### Minimum optical phonon frequency, transverse speed of sound and formation energy across crystals that contain gallium

This table holds calculated values of minimum optical phonon frequency, transverse speed of sound and formation energy for 16 crystals that contain gallium. The calculations used PBEsol and were run in VASP.

\begin{tabular}{lrrrr}
\hline
crystal & structure & min. optical phonon at Γ (cm⁻¹) & transverse speed of sound (km/s) & formation energy (eV/atom) \\
\hline
Ba2TaGaO6 & Fm-3m & 126.1 & 3.4 & -2.875 \\
MgAlGaO4 & Imma & 151.9 & 4.5 & -2.665 \\
MnGa2O4 & spinel & 128.2 & 3.3 & -1.822 \\
KGaS2 & I-42d & 66.0 & 1.9 & -1.022 \\
Zn2GaCuS4 & I-42m & 87.6 & 2.9 & -0.714 \\
GaInCdS4 & P222 & 56.7 & 2.2 & -0.636 \\
Ga2Se2S & Imm2 & 79.3 & 2.1 & -0.594 \\
Ga2Se2S & Cm & 43.5 & 2.1 & -0.585 \\
GaAlP2 & I-42d & 109.0 & 3.9 & -0.487 \\
Ga3AsP2 & Imm2 & 84.6 & 3.3 & -0.370 \\
Ti3Ga & P6\_3/mmc & 135.3 & 3.2 & -0.357 \\
Ga3InAs4 & P-4m2 & 50.2 & 2.6 & -0.267 \\
Ga4SbAs2P & P-42m & 66.0 & 2.8 & -0.250 \\
Al2GaSb3 & P3m1 & 42.2 & 2.5 & -0.113 \\
GaSb3P4 & Cm & 65.6 & 2.3 & 0.038 \\
GaTlSb2 & P-4m2 & 28.8 & 1.7 & 0.046 \\
\hline
\end{tabular}

In most pairs of crystals, the one with the higher transverse speed of sound also has the higher minimum optical phonon frequency. Al2GaSb3 and KGaS2 go against this tendency. Al2GaSb3 has the higher transverse speed of sound (2.5 km/s against 1.9 km/s), yet its minimum optical phonon frequency, 42.2 cm⁻¹, is lower than that of KGaS2, 66.0 cm⁻¹. A further exception is Ga3InAs4: its transverse speed of sound of 2.6 km/s is higher than the 2.1 km/s of Ga2Se2S (Imm2), yet its minimum optical phonon frequency (50.2 cm⁻¹) is lower than that of Ga2Se2S (Imm2) (79.3 cm⁻¹). Among the 3 crystals that contain oxygen, the transverse speed of sound averages 3.7 km/s. Outside this group the average is 2.6 km/s.

A calculation of this kind does not establish that a crystal can be made. Several of the crystals listed exist only on paper.